Calculated density of states near the Fermi level and Fermi velocity for a set of crystals of space group P4/mmm

Here are the calculated density of states near the Fermi level and Fermi velocity for 15 crystals of space group P4/mmm, obtained with WC in FLEUR. The structures used here were relaxed beforehand with PBE. Unlike the other columns, the mean atomic mass follows directly from the formula.

```
crystal  DOS within 0.2 eV of the Fermi level (states/eV per atom)  mean Fermi velocity (×10⁵ m/s)  mean atomic mass (u)
TiIrSi2                                                        0.5                             4.2                  74.1
V2MnFe                                                         0.9                             2.5                  53.2
Al3Co                                                          0.5                             5.8                  35.0
LiAlAg2                                                        0.3                            12.1                  62.4
LiNiO2                                                         0.7                             3.4                  24.4
In2NiSn                                                        0.5                             7.3                 101.8
Hg2TeS                                                         0.5                             6.3                 140.2
Ti2CN                                                          0.3                             5.9                  30.4
AlCu2Rh                                                        0.2                             6.3                  64.2
Zr2CN                                                          0.3                             7.9                  52.1
FeCo2Ni                                                        0.9                             3.1                  58.1
MnCrS2                                                         0.5                             5.4                  42.8
Pd2SiGe                                                        0.5                             6.4                  78.4
Hf2CN                                                          0.2                             8.9                  95.7
FeNi                                                           0.6                             4.5                  57.3
```

- LiAlAg2 has the highest Fermi velocity in the table (12.1 ×10⁵ m/s). The lowest Fermi velocity belongs to V2MnFe (2.5 ×10⁵ m/s).
- On the whole, the density of states near the Fermi level is lower where the Fermi velocity is higher.
- An exception is In2NiSn: its Fermi velocity is higher than that of Ti2CN (7.3 ×10⁵ m/s against 5.9 ×10⁵ m/s), yet its density of states near the Fermi level is higher (0.5 states/eV per atom against 0.3 states/eV per atom).
- Down one group, with the rest of the formula fixed, the Fermi velocity rises at each step: Ti2CN 5.9 ×10⁵ m/s, Zr2CN 7.9 ×10⁵ m/s, Hf2CN 8.9 ×10⁵ m/s.
- Close in Fermi velocity (6.3 ×10⁵ m/s for AlCu2Rh, 6.4 ×10⁵ m/s for Pd2SiGe), the two differ clearly in density of states near the Fermi level: 0.2 states/eV per atom and 0.5 states/eV per atom.